### Crystals that contain yttrium: density of states at the Fermi level and Fermi velocity

For 6 crystals that contain yttrium, the density of states at the Fermi level and Fermi velocity were calculated with PBEsol using VASP, and the results are collected in the table below. Whereas the other quantities were calculated, the mean atomic mass is fixed by the chemical formula.

| crystal | mean atomic mass (u) | DOS at the Fermi level (states/eV per atom) | mean Fermi velocity (×10⁵ m/s) |
|---|---|---|---|
| LaYCF (R3m) | 64.7 | 0.4 | 4.92 |
| YMg2 (P6/mmm) | 45.8 | 0.7 | 4.55 |
| YNbC2 (R-3m) | 51.5 | 0.2 | 5.12 |
| YGe2 (P6/mmm) | 78.1 | 0.5 | 7.19 |
| YNb (R-3m) | 90.9 | 1.2 | 4.74 |
| YNb (WC type) | 90.9 | 1.2 | 2.88 |

Of the crystals in the table, YGe2 has the highest Fermi velocity (7.19 ×10⁵ m/s) and YNb (WC type) the lowest (2.88 ×10⁵ m/s). The Fermi velocity and the density of states at the Fermi level tend to move in opposite directions: crystals with a higher Fermi velocity mostly show a lower density of states at the Fermi level.

YGe2 departs from this tendency: its Fermi velocity is higher than that of LaYCF (7.19 ×10⁵ m/s against 4.92 ×10⁵ m/s), yet its density of states at the Fermi level is higher (0.5 states/eV per atom against 0.4 states/eV per atom). Averaged over the 3 crystals that contain niobium, the Fermi velocity is 4.25 ×10⁵ m/s. For the others, the mean is 5.55 ×10⁵ m/s.